For 9 crystals that contain tin, we calculated the mean nearest-neighbour distance and density with rVV10, using the unnamed code, and the results are collected in the table below. The mean atomic mass in the table is not a calculated result, but follows directly from the chemical formula.

| crystal | mean nearest-neighbour distance (Å) | density (g/cm³) | mean atomic mass (u) |
|---|---|---|---|
| SnTe2 (CdI2 type) | 3.118 | 6.3 | 124.64 |
| BaSnBr4 (P4/nmm) | 3.022 | 4.8 | 95.94 |
| ZrSnTe4 (C2/m) | 2.977 | 6.1 | 120.06 |
| SnSb2Te2Se2 (Cm) | 2.965 | 5.9 | 110.77 |
| GeSn3 (P-4m2) | 2.775 | 5.2 | 107.19 |
| Sn4TeS7 (P3m1) | 2.704 | 4.7 | 68.91 |
| TiSnSe4 (Pmc2_1) | 2.630 | 5.3 | 80.41 |
| ZnHgSn2S4 (P4/nmm) | 2.605 | 5.2 | 78.95 |
| PtSiSnC (P3m1) | 2.189 | 8.8 | 88.47 |

- There is a broad tendency for the mean atomic mass to be higher in crystals whose mean nearest-neighbour distance is larger.
- An exception is Sn4TeS7: its mean nearest-neighbour distance is larger than that of PtSiSnC (2.704 Å against 2.189 Å), yet its mean atomic mass is lower (68.91 u against 88.47 u).
- The same kind of exception also appears for BaSnBr4 and SnSb2Te2Se2, where the larger mean nearest-neighbour distance belongs to BaSnBr4 (3.022 Å against 2.965 Å) and yet the mean atomic mass of BaSnBr4 is lower, at 95.94 u compared with 110.77 u for SnSb2Te2Se2.
- Among these crystals, SnTe2 has the largest mean nearest-neighbour distance at 3.118 Å, while PtSiSnC has the smallest at 2.189 Å.